# Density of states near the Fermi level and work function of films with (110) faces

Using GPAW, I obtained the density of states near the Fermi level and work function of 8 films with (110) faces at the PBEsol+D3 level. These calculated values are listed in the table. For the geometries, I used structures relaxed beforehand with a different method, PBEsol.

| crystal | crystal structure | film | DOS within 0.2 eV of the Fermi level (states/eV per atom) | work function (eV) |
|---|---|---|---|---|
| Ca2MgHg(110) | – | 10 Å, Mg at the surface | 0.8 | 3.3 |
| Ca2ZnHg(110) | – | 10 Å, Zn at the surface | 0.8 | 3.1 |
| Ca2CdHg(110) | – | 10 Å, Cd at the surface | 0.8 | 3.3 |
| CaHg(110) | – | 10 Å, Hg at the surface | 0.7 | 3.3 |
| Li3Cd(110) | Fm-3m | 9.3 Å | 0.6 | 3.3 |
| SrSi2(110) | I4_1/amd | 6.2 Å | 0.4 | 3.4 |
| MgAg(110) | CsCl type | 11.6 Å | 0.3 | 4.1 |
| BeAlB(110) | – | 9 Å, Al at the surface | 0.1 | 4.6 |

On the whole, the work function falls as the density of states near the Fermi level rises: where the density of states near the Fermi level is higher, the work function is mostly smaller.